# Computed band gaps for a set of crystals with the half-Heusler structure

The table holds band gaps for 11 crystals with the half-Heusler structure. The values come from PBEsol calculations run in FLEUR. Before these calculations, each structure was relaxed with PBE. The mean atomic mass is not a calculated result. It follows from the formula.

```
crystal,band gap (eV),mean atomic mass (u)
LaPtBi,0.0,181
MnPtSb,0.0,124
CePdBi,0.0,152
CoPtSi,0.0,94
LiCeBi,0.0,119
VRuSb,0.2,91
NbRuSb,0.3,105
HfNiSn,0.4,119
TaRuSb,0.6,135
TiPtSn,0.8,121
TiPtGe,0.9,105
```

Mean atomic mass does not follow band gap in any clear way across these crystals.

As a rule, PBEsol yields band gaps below the measured ones.